### A computational survey of minimum optical phonon frequency and density in crystals of three elements

Using PET-OMat-S within UPET, we calculated the minimum optical phonon frequency and density of 10 crystals of three elements. The results are collected in the table.

| crystal | structure | min. optical phonon at Γ (cm⁻¹) | density (g/cm³) |
|---|---|---|---|
| InAlN2 | R-3m | 175 | 6.6 |
| Fe5GeB2 | I4/mcm | 141 | 7.7 |
| CdCuO2 | P-4m2 | 135 | 7.0 |
| Zr2Hf3C5 | C2/m | 125 | 10.1 |
| Sc3In2N5 | Immm | 107 | 5.9 |
| ZrNbN2 | P4/mmm | 47 | 7.6 |
| NaZnSb | P4/nmm | 28 | 4.6 |
| ZrSi5Ge6 | P3m1 | -27 | 4.0 |
| NbCr3O8 | Pm | -31 | 4.4 |
| BaLi2Si4 | Ima2 | -44 | 2.6 |

The highest density in the table, 10.1 g/cm³, belongs to Zr2Hf3C5, and the lowest, 2.6 g/cm³, to BaLi2Si4. A higher density is, for the most part, accompanied by a higher minimum optical phonon frequency. This tendency is not without exceptions. Although Zr2Hf3C5 has the higher density (10.1 g/cm³ against 6.6 g/cm³ for InAlN2), its minimum optical phonon frequency of 125 cm⁻¹ is lower than that of InAlN2, 175 cm⁻¹. With density values of 7.7 g/cm³ and 7.6 g/cm³, Fe5GeB2 and ZrNbN2 are nearly matched, yet their minimum optical phonon frequency is 141 cm⁻¹ and 47 cm⁻¹, respectively. The phonon frequencies are tabulated with imaginary values reported as negative numbers. Any such value signals that the structure is not stable in this configuration.